## Computed values of formation energy, density, minimum direct gap and effective electron mass for crystals of space group Amm2

VASP calculations at the r2SCAN level were carried out for 10 crystals of space group Amm2, and the resulting formation energy, density, minimum direct gap and effective electron mass are tabulated below.

| crystal | formation energy (eV/atom) | density (g/cm³) | minimum direct gap (eV) | electron mass (mₑ) |
|---|---|---|---|---|
| Al4SbP3 | -0.552 | 3.0 | 0.81 | 0.3 |
| KScPb2S6 | -0.812 | 3.7 | 0.89 | 0.4 |
| Cd2Pb2TeSeS2 | -0.543 | 6.0 | 1.24 | 0.4 |
| TaTlF8 | -2.824 | 6.6 | 2.72 | 0.5 |
| Na3Ta2NbB2O12 | -2.771 | 4.8 | 2.84 | 0.7 |
| Zr2HfGeO8 | -3.191 | 7.1 | 3.23 | 0.6 |
| HfPbO3 | -2.855 | 10.2 | 3.33 | 0.3 |
| Zr3GeO8 | -3.169 | 5.9 | 3.36 | 0.8 |
| Ba3SrSn2O8 | -2.649 | 6.4 | 3.44 | 0.4 |
| ZrHf3O8 | -3.852 | 9.5 | 5.06 | 1.0 |

Where the formation energy is higher, the density is, as a rule, lower. Against this trend, the density of Cd2Pb2TeSeS2 (6.0 g/cm³) is higher than that of KScPb2S6 (3.7 g/cm³), even though the formation energy of Cd2Pb2TeSeS2 (-0.543 eV/atom) is higher than that of KScPb2S6 (-0.812 eV/atom). The highest density in the table is found for HfPbO3 (10.2 g/cm³), the lowest for Al4SbP3 (3.0 g/cm³).